## Crystals of space group P2_1/c: calculated volume per atom and band gap

For this exercise we take 9 crystals of space group P2_1/c and tabulate their volume per atom and band gap, values that were calculated with PBEsol using VASP 6.6.1.

| crystal | volume per atom (Å³) | band gap (eV) |
|---|---|---|
| AgSb2 | 28.731 | 0.24 |
| Na2Zn2S3 | 21.038 | 2.05 |
| CsHSeO4 | 17.485 | 3.86 |
| K2Zn2O3 | 14.796 | 1.45 |
| RbHSO4 | 14.637 | 5.61 |
| Zn3Sb2O8 | 13.371 | 1.05 |
| La2MgZrO6 | 13.050 | 4.25 |
| HfTaO4 | 12.044 | 0.00 |
| MgNb2O6 | 11.268 | 3.16 |

The band gap is largest for RbHSO4, at 5.61 eV, and smallest for HfTaO4, at 0.00 eV. Sorting the crystals by band gap leaves the volume per atom scattered, so within this table the two are not clearly related.